Calculated band gaps for crystals with the fluorite structure

Below are band gaps for 16 crystals with the fluorite structure. They come from calculations with LDA (VWN), carried out in FLEUR. The structures used here come from earlier relaxations with PBEsol. The mean atomic masses were worked out from the formulas alone.

| crystal | band gap (eV) | mean atomic mass (u) |
|---|---|---|
| CaF2 | 7.03 | 26 |
| NiSi2 | 0.00 | 38 |
| PbF2 | 4.26 | 82 |
| CdF2 | 2.78 | 50 |
| HfO2 | 3.63 | 70 |
| ZrSe2 | 0.00 | 83 |
| MgH2 | 0.00 | 9 |
| TbH2 | 0.00 | 54 |
| CoSi2 | 0.00 | 38 |
| SrF2 | 6.65 | 42 |
| PtSn2 | 0.00 | 144 |
| NiGe2 | 0.00 | 68 |
| BaF2 | 6.58 | 58 |
| SrCl2 | 5.00 | 53 |
| BaCl2 | 5.27 | 69 |
| HgF2 | 0.68 | 80 |

- Down the group the band gap decreases step by step: CaF2 7.03 eV, SrF2 6.65 eV, BaF2 6.58 eV.
- Sorting by band gap does not bring the mean atomic masses into any recognisable order.
- For the 6 entries that contain fluorine, the mean band gap is 4.66 eV. The remaining entries give 1.39 eV.